In the table below are the density and mean nearest-neighbour distance of 8 crystals of space group P4/mmm. These values were not taken from elsewhere but calculated by us with r2SCAN in the unnamed plane-wave code.

\begin{tabular}{lrr}
\hline
crystal & density (g/cm³) & mean nearest-neighbour distance (Å) \\
\hline
CaTi2PbO6 & 6.17 & 2.09 \\
FeCoSi4 & 4.98 & 2.31 \\
La2GaIn & 6.64 & 3.32 \\
NiIrSn4 & 9.69 & 2.71 \\
Ba2ZrPbO6 & 7.27 & 2.28 \\
Sr2ZrTiO6 & 5.21 & 2.15 \\
In2Ni & 8.19 & 2.67 \\
MgZrAl2O6 & 4.65 & 1.95 \\
\hline
\end{tabular}

Of all the entries, NiIrSn4 shows the highest density, namely 9.69 g/cm³, and MgZrAl2O6 the lowest, namely 4.65 g/cm³. As the mean nearest-neighbour distance becomes larger, the density generally becomes higher as well, though a few crystals may depart from this pattern.

This tendency does not hold everywhere. FeCoSi4 has a larger mean nearest-neighbour distance than CaTi2PbO6 (2.31 Å against 2.09 Å), yet its density of 4.98 g/cm³ is lower than the 6.17 g/cm³ of CaTi2PbO6. The mean density of the 4 crystals that contain oxygen is 5.83 g/cm³. The crystals that remain have a mean density of 7.38 g/cm³. These results leave open whether every one of the crystals can be produced, since some of them exist only as calculated structures.